Listed below are the volume per atom, maximum zone-centre phonon frequency without LO shift and density of 8 crystals that contain indium, as calculated with LDA in ABINIT 10.8.3. No calculation is needed for the mean atomic mass, which follows from the formula alone.

```
crystal    structure  volume per atom (Å³)  max. phonon at Γ, no LO shift (cm⁻¹)  density (g/cm³)  mean atomic mass (u)
GaInN2         P-4m2                12.920                                628.63            6.829                 53.14
LiIn2Pt      Heusler                16.722                                304.79           10.716                107.92
GaInP2         P-4m2                22.009                                342.95            4.649                 61.62
Al2InAsP2      I-4m2                22.188                                424.47            3.812                 50.94
GaInAs2        P-4m2                24.574                                242.13            5.649                 83.60
In3As2P        I-4m2                26.422                                305.37            5.502                 87.55
In4SbP3        P-43m                26.729                                304.66            5.234                 84.25
GaInSb2        P-4m2                30.516                                203.87            5.823                107.02
```

- The highest maximum zone-centre phonon frequency without LO shift in the table belongs to GaInN2, at 628.63 cm⁻¹, and the lowest to GaInSb2, at 203.87 cm⁻¹.
- Sorting by volume per atom brings out a trend: the maximum zone-centre phonon frequency without LO shift is mostly lower where the volume per atom is larger, even if not in every case.
- One exception is Al2InAsP2: its volume per atom is larger than that of LiIn2Pt (22.188 Å³ against 16.722 Å³), yet its maximum zone-centre phonon frequency without LO shift is higher, at 424.47 cm⁻¹ against 304.79 cm⁻¹.